Crystals of space group P3m1: net spin moment per atom and density of states near the Fermi level

Using r2SCAN in GPAW, the net spin moment per atom and density of states near the Fermi level were calculated for 8 crystals of space group P3m1, and the results are tabulated below. The crystal structures had been relaxed beforehand with rev-vdW-DF2. Mean atomic masses are taken from the formulae, not from the calculations.

```
crystal	mean atomic mass (u)	net moment per atom (μB)	DOS within 0.2 eV of the Fermi level (states/eV per atom)
CrTeSe	86.19	0.82	0.42
InFeTeSe	94.31	0.70	0.43
VGe2SbTe5	106.22	0.24	0.39
PdReSe2S2	85.78	0.22	0.56
VMoTe3Se	101.44	0.16	0.16
VPtSnSe6	93.17	0.14	0.34
VPt2Se3S3	86.02	0.13	0.27
HfVSnSe6	91.33	0.12	0.29
```

As a tendency, a higher density of states near the Fermi level goes with a larger net spin moment per atom. PdReSe2S2 and CrTeSe run against this: PdReSe2S2 has the higher density of states near the Fermi level (0.56 states/eV per atom against 0.42 states/eV per atom), yet its net spin moment per atom is smaller, 0.22 μB against 0.82 μB. HfVSnSe6 and VMoTe3Se also run against the tendency. The density of states near the Fermi level of HfVSnSe6 is higher (0.29 states/eV per atom versus 0.16 states/eV per atom), but its net spin moment per atom is smaller than that of VMoTe3Se (0.12 μB versus 0.16 μB). Of all the entries, CrTeSe has the largest net spin moment per atom, at 0.82 μB. The smallest net spin moment per atom, 0.12 μB, is found for HfVSnSe6.